### Computed effective hole mass and band gap in crystals of space group R3

For 13 crystals of space group R3, we collect here the effective hole mass and band gap as obtained from PBEsol calculations carried out in VASP 6.6.1.

```
crystal     hole mass (mₑ)  band gap (eV)
InNi2PO6             2.909           0.97
ZrHfCd2O6            2.191           2.49
VZn2BO6              2.125           2.27
MgCdGePbO6           1.845           0.57
Al2S3                1.367           1.89
Zn3Al2S6             1.106           2.59
NaLiTaNbS6           1.020           0.76
Y2GaN3               0.744           1.58
Al5GaN6              0.679           3.69
Si5SnC6              0.637           2.22
Au6SbAsS6            0.594           1.02
Ga5BN6               0.561           2.36
Co4Sb3AsS4           0.492           0.45
```

At one end of the range stands InNi2PO6, with an effective hole mass of 2.909 mₑ, and at the other Co4Sb3AsS4, with 0.492 mₑ. Knowing the band gap of a crystal in this set says little about its effective hole mass. The 4 crystals that contain oxygen have a mean effective hole mass of 2.268 mₑ, compared with 0.800 mₑ for the rest.

It should be kept in mind that such calculations say nothing about whether every one of these crystals can be synthesised. Some are known only on paper.